Elastic constant C12, formation energy and Debye temperature across crystals that contain indium

The table we put together listed the elastic constant C12, formation energy and Debye temperature of 10 crystals that contain indium, all calculated with MACE-MPA-0+D3(BJ) in MACE.

\begin{tabular}{lrrrr}
\hline
crystal & structure & C12 (GPa) & formation energy (eV/atom) & elastic Debye temperature (K) \\
\hline
NaSrIn3P4 & P-43m & 44.39 & -0.266 & 185.1 \\
GaInCdSe4 & I-4 & 29.94 & -0.606 & 203.7 \\
NaCaIn3P4 & P-43m & 43.90 & -0.287 & 230.5 \\
In4As2PN & I-4 & 63.69 & -0.105 & 249.2 \\
InN & wurtzite & 97.36 & -0.049 & 365.6 \\
ScZn3InO6 & R3m & 136.38 & -2.025 & 414.9 \\
ScInO3 & R-3c & 190.40 & -2.649 & 424.4 \\
Sc2GaInO6 & R-3 & 123.15 & -2.730 & 525.1 \\
Sc2GaInO6 & R3 & 138.97 & -2.821 & 547.2 \\
Sc3In2N5 & R-3m & 126.16 & -1.198 & 636.9 \\
\hline
\end{tabular}

When we lined up Debye temperature against elastic constant C12, the crystals with a higher Debye temperature mostly had a higher elastic constant C12 too, though not in every case. One exception was Sc3In2N5 against ScInO3. Sc3In2N5 had the higher Debye temperature (636.9 K against 424.4 K), yet its elastic constant C12 was lower, 126.16 GPa against 190.40 GPa. Among the 5 crystals that contain scandium, the average elastic constant C12 was 143.01 GPa, against 55.86 GPa among all the others. Of all the crystals, ScInO3 had the highest elastic constant C12, 190.40 GPa, and GaInCdSe4 had the lowest elastic constant C12, 29.94 GPa.